The table lists the volumes per atom of 9 crystals of space group P4/nmm, as calculated with PBEsol in VASP 6.6.1. No calculation is needed for the mean atomic mass, which is given by the formula.

| crystal | mean atomic mass (u) | volume per atom (Å³) |
|---|---|---|
| LiBiSe2 | 93.47 | 24.7 |
| TiCd | 80.14 | 18.2 |
| ZnSe | 72.18 | 22.4 |
| BaS | 84.70 | 27.8 |
| CaHBr | 40.33 | 19.3 |
| TiNi | 53.28 | 13.1 |
| ZrSiS | 50.46 | 16.6 |
| CaAgI | 91.62 | 29.0 |
| CsPbP | 123.69 | 34.6 |

Crystals with a higher mean atomic mass tend to have a larger volume per atom as well. An exception is found for TiNi and CaHBr: the mean atomic mass of TiNi is higher (53.28 u against 40.33 u), yet its volume per atom is smaller (13.1 Å³ against 19.3 Å³).